The table below lists the outward shift of the neighbours, maximum shift of a host atom and defect formation energy of 8 point defects in crystals that contain ruthenium. All values were calculated with PBE in VASP.

```
crystal    crystal structure                                                                      defect  mean outward shift of neighbours (Å)  max. shift of a host atom (Å)  defect formation energy (eV)
ZnRuB4                  Pmm2                                                Ru vacancy, cell of 23 atoms                                −0.028                           0.24                           3.4
Al2NiAgRu               I4mm                                         Al-on-Ag antisite, cell of 25 atoms                                −0.030                           0.12                          −1.8
RuP4                     P-1                                   P vacancy (site 6 of 6), cell of 29 atoms                                 0.001                           0.28                           3.4
RuSb2                   Pnnm                                                Ru vacancy, cell of 23 atoms                                −0.050                           0.12                           1.8
Al2Ru                 I4/mmm                                                Ru vacancy, cell of 26 atoms                                −0.026                           0.07                           0.9
RuO2                P4_2/mnm                                                Ru vacancy, cell of 23 atoms                                 0.196                           0.24                           2.6
RuP2                    Pnnm                                                Ru vacancy, cell of 23 atoms                                −0.077                           0.20                           4.3
RuSbAs                Pmn2_1  Sb-on-As antisite, −1% biaxial strain in the (010) plane, cell of 24 atoms                                 0.096                           0.14                           0.5
```

The maximum shift of a host atom ranges from 0.07 Å for the Ru vacancy in Al2Ru to 0.28 Å for the P vacancy in RuP4. In most cases, a higher defect formation energy goes together with a larger maximum shift of a host atom. The Ru vacancy in RuSb2 is an exception to this trend: its defect formation energy is higher than that of the Sb-on-As antisite in RuSbAs (1.8 eV against 0.5 eV), yet its maximum shift of a host atom is smaller (0.12 Å against 0.14 Å).